**Computed Debye temperature and elastic constant C12 of crystals of space group R3m**

Let's look at 9 crystals of space group R3m. We use UPET with PET-OMat-S to calculate their Debye temperature and elastic constant C12, and the table sums them up.

```
crystal      elastic Debye temperature (K)  C12 (GPa)
Sc2AlGa2N5                             684      120.8
Y2Sc4GaN7                              625      118.8
TaNbMoC2                               493      145.5
ZnAlPS                                 438       45.9
TiCoPd3Si10                            381       93.3
MnGaPtOs                               303      153.4
CrAgS2                                 298       40.9
ZnAlSbSe                               266       30.4
Cd2TeS                                 165       30.9
```

Sc2AlGa2N5 has the highest Debye temperature in the table, 684 K, and Cd2TeS has the lowest, 165 K. The table shows a clear tendency. Crystals whose elastic constant C12 is higher mostly have a Debye temperature that is higher too. MnGaPtOs breaks this: its elastic constant C12 is 153.4 GPa against 118.8 GPa for Y2Sc4GaN7, so it has the higher elastic constant C12, yet its Debye temperature of 303 K is lower than the 625 K of Y2Sc4GaN7. Group the 3 crystals that contain gallium together, and their mean Debye temperature comes to 537 K. The rest come to 340 K.